Worked example: the maximum zone-centre phonon frequency without LO shift and formation energy of crystals of space group F-43m that contain silver

In this example we consider 8 crystals of space group F-43m that contain silver. For each of them the maximum zone-centre phonon frequency without LO shift and formation energy were calculated at the PET-OMat-S level using UPET 0.3.1, and the results are collected in the following table.

| crystal | max. phonon at Γ, no LO shift (cm⁻¹) | formation energy (eV/atom) |
|---|---|---|
| GaCu2Ag | 177.8 | 0.03 |
| MnAgPtGe | 176.2 | −0.08 |
| MgTiTlAg | 208.7 | 0.06 |
| MgHfTlAg | 194.0 | 0.05 |
| ErAg4Re | 271.0 | 0.41 |
| MgZrTlAg | 194.1 | −0.04 |
| Li2AlAg | 383.5 | −0.26 |
| NiAgAu2 | 161.3 | 0.11 |

We find no clear connection between maximum zone-centre phonon frequency without LO shift and formation energy among these crystals.